# Films with (001) faces: work function, maximum atomic spin moment and density of states near the Fermi level

For 9 films with (001) faces, the work function, maximum atomic spin moment and density of states near the Fermi level were calculated in the unnamed code at the PBEsol level and are listed in the table.

| crystal | crystal structure | film | work function (eV) | max. spin moment of an atom (μB) | DOS within 0.2 eV of the Fermi level (states/eV per atom) |
|---|---|---|---|---|---|
| CoRu(001) | – | 12 Å, Ru at the surface | 5.148 | 1.27 | 1.43 |
| Sr2CrO4(001) | I4/mmm | 12.5 Å | 2.520 | 1.48 | 0.40 |
| CoCu3(001) | C2/c | 3.5 Å | 4.839 | 1.72 | 0.92 |
| Co(001) | fcc | 3.5 Å | 4.762 | 1.78 | 1.23 |
| CoRh(001) | C2/m | 3.9 Å | 4.952 | 1.95 | 1.45 |
| AlGa2Fe4(001) | – | 10 Å, Ga at the surface | 4.070 | 2.17 | 0.69 |
| Mn4Fe9Co2(001) | – | 13 Å, Co at the surface | 4.429 | 2.67 | 1.20 |
| Fe(001) | bcc | 12.7 Å | 4.039 | 2.84 | 1.18 |
| Mn2Fe3(001) | C2/m | 13.3 Å | 4.091 | 3.28 | 1.14 |

- Crystals with a larger work function mostly have a higher density of states near the Fermi level as well.
- An exception appears with CoCu3(001), whose work function of 4.839 eV exceeds that of Mn4Fe9Co2(001) (4.429 eV). Its density of states near the Fermi level, 0.92 states/eV per atom, is nevertheless lower than that of Mn4Fe9Co2(001), 1.20 states/eV per atom.
- The work function hardly separates AlGa2Fe4(001) (4.070 eV) from Mn2Fe3(001) (4.091 eV). The density of states near the Fermi level does, at 0.69 states/eV per atom against 1.14 states/eV per atom.